Crystals of space group Pnma: volume per atom and formation energy

The table lists the volume per atom and formation energy of 9 crystals of space group Pnma, calculated with PBE+U in VASP 6.6.1. Mean atomic masses come from the formulas, not from the calculations.

| crystal | volume per atom (Å³) | formation energy (eV/atom) | mean atomic mass (u) |
|---|---|---|---|
| EuPtSn | 24.4 | -0.87 | 155 |
| Gd2TbPd | 28.7 | -0.43 | 145 |
| GdAlPt | 20.3 | -1.09 | 126 |
| MnTl2O3 | 16.1 | -1.33 | 85 |
| BaGd2S4 | 26.6 | -2.41 | 83 |
| GdScS3 | 21.8 | -2.28 | 60 |
| TiTlFeO4 | 13.2 | -2.24 | 53 |
| CrAsO4 | 11.9 | -1.95 | 32 |
| YNiBO4 | 11.6 | -2.81 | 32 |

On the whole, the mean atomic mass is higher where the formation energy is higher. CrAsO4 goes against this: its formation energy is higher than that of BaGd2S4 (-1.95 eV/atom against -2.41 eV/atom), yet its mean atomic mass is lower (32 u against 83 u). At -0.43 eV/atom, the formation energy of Gd2TbPd is the highest in the table. At -2.81 eV/atom, that of YNiBO4 is the lowest.